For 10 crystals that contain silicon, the formation energy, volume per atom and density were calculated with PBEsol using VASP and are given below. The column with the mean atomic mass follows from the formula alone.

| crystal | formation energy (eV/atom) | volume per atom (Å³) | mean atomic mass (u) | density (g/cm³) |
|---|---|---|---|---|
| Si3Sn2C (P3m1) | 0.611 | 20.9 | 56 | 4.42 |
| WSi2 (P6/mmm) | 0.245 | 13.7 | 80 | 9.67 |
| Si5Ge4Sn3 (P31m) | 0.122 | 24.3 | 66 | 4.49 |
| Al8Si3C3 (Cm) | 0.111 | 14.9 | 24 | 2.68 |
| Hf2TaSi3C6 (P3m1) | -0.077 | 12.6 | 58 | 7.60 |
| Mg2SiPbP4 (I-4) | -0.242 | 23.4 | 51 | 3.62 |
| MnPt6Si (P4/mmm) | -0.343 | 14.5 | 157 | 17.99 |
| CoNi7Si4Ge4 (Pm) | -0.478 | 12.4 | 55 | 7.29 |
| Sr10Si3Ge3 (F222) | -0.505 | 31.4 | 74 | 3.90 |
| MgCuAgSiS4 (I-4) | -0.697 | 19.6 | 44 | 3.73 |

Crystals with a higher mean atomic mass mostly have a higher density as well. The tendency fails for Sr10Si3Ge3 and CoNi7Si4Ge4. Although Sr10Si3Ge3 has the higher mean atomic mass, 74 u against 55 u, its density of 3.90 g/cm³ is lower than the 7.29 g/cm³ of CoNi7Si4Ge4. Although its atoms are heavier, Sr10Si3Ge3 is less dense than CoNi7Si4Ge4 because they take up more room, with a volume per atom of 31.4 Å³ against 12.4 Å³. Among these crystals, the density is highest for MnPt6Si, at 17.99 g/cm³, and lowest for Al8Si3C3, at 2.68 g/cm³.